For 17 point defects in crystals that contain nitrogen, the distance to the site's neighbours and change in volume per atom were calculated with rev-vdW-DF2, using CP2K 2026.2, and are collected in the table below.

```
crystal    crystal structure                                         defect  mean distance to neighbours (Å)  change in volume (%)
HfTi4CN4                 R3m                                         25% Se                           2.6675                  14.6
ZrTi3NbN5               I4mm                                          20% S                           2.5757                  13.7
Ta3NbN4                 Cmm2                                          25% S                           2.3561                  11.0
Ta2NbN3                  P-6                                         25% Bi                           2.4278                   5.9
HfTi3N2                 Amm2                                       16.7% Sn                           2.4672                   4.9
In3P2N                  P3m1                      S-doped, cell of 24 atoms                           2.6997                   4.4
HfTi2N3                 Immm                                        6.67% P                           2.3626                   4.0
TaVN2                    P-6                                       16.7% Sb                           2.3970                   4.0
ZrAlMoN3                I4mm                                        6.67% S                           2.4374                   3.4
HfN                rock salt                                       6.25% Cd                           2.3367                   1.3
Al2Ga4PN5               P3m1                                           5% O                           2.0325                   0.8
Sc2GaN3                P-3m1                     Zr-doped, cell of 24 atoms                           2.2336                   0.8
YSc2AlN4                C2/m  25% Zr, +1% biaxial strain in the (100) plane                           2.2756                   0.3
NbWCN                   P3m1                                         25% Ta                           2.2314                  −0.2
Al2PN                    R3m                      C-doped, cell of 28 atoms                           2.0156                  −0.2
Lu3Sc2N5                R-3m                                        6.67% O                           2.3802                  −0.3
TaNb3N4                P-6m2                      W-doped, cell of 32 atoms                           2.1925                  −0.4
```

With 14.6 %, the change in volume per atom of HfTi4CN4 with 25% Se is the largest in the table. The change in volume per atom of W-doped TaNb3N4, −0.4 %, is the smallest. Crystals with a larger distance to the site's neighbours tend to have a larger change in volume per atom as well, though not without exception. Not every pair follows the tendency. ZrAlMoN3 with 6.67% S has the larger distance to the site's neighbours (2.4374 Å, compared with 2.3561 Å for Ta3NbN4 with 25% S), yet its change in volume per atom is smaller (3.4 %, compared with 11.0 %). Compare Ta3NbN4 with 25% S and HfN with 6.25% Cd. With a distance to the site's neighbours of 2.3561 Å and 2.3367 Å, they are almost alike in this respect, yet the change in volume per atom is 11.0 % for Ta3NbN4 with 25% S and 1.3 % for HfN with 6.25% Cd. If we take only the 4 crystals that contain titanium, the mean change in volume per atom is 9.3 %. The crystals outside this group give a mean of 2.4 %.